The table below gives the formation energy, volume per atom and density of 8 crystals of space group C2/m, which I calculated with rev-vdW-DF2 in Quantum ESPRESSO. The mean atomic mass needs no calculation. I derived it from the formula of each crystal.

```
crystal	formation energy (eV/atom)	volume per atom (Å³)	mean atomic mass (u)	density (g/cm³)
AlBN2	-0.92	11.0	16.45	2.49
AlB2N3	-1.01	10.4	15.10	2.41
GeSnBi4Te8	-0.22	33.3	146.29	7.31
BiSbTe2Se	-0.24	31.8	132.98	6.94
AlB3N4	-1.08	10.0	14.43	2.39
YCI	-1.11	24.4	75.94	5.17
AlBP2	-0.06	14.7	24.93	2.82
CdSnBr4	-1.03	31.7	91.79	4.81
```

Of all entries, GeSnBi4Te8 shows the highest density (7.31 g/cm³) and AlB3N4 the lowest (2.39 g/cm³). I see a general tendency for density and mean atomic mass to increase together. The tendency does not hold for YCI and CdSnBr4. Although YCI has the higher density, 5.17 g/cm³ compared with 4.81 g/cm³, its mean atomic mass of 75.94 u is lower than the 91.79 u of CdSnBr4. The volume per atom of CdSnBr4 is 31.7 Å³, compared with 24.4 Å³ for YCI. Since density is mass per volume, this extra room more than makes up for the heavier atoms of CdSnBr4, and CdSnBr4 ends up the less dense of the two. The 4 crystals that contain boron have a mean density of 2.53 g/cm³, against 6.06 g/cm³ for the others.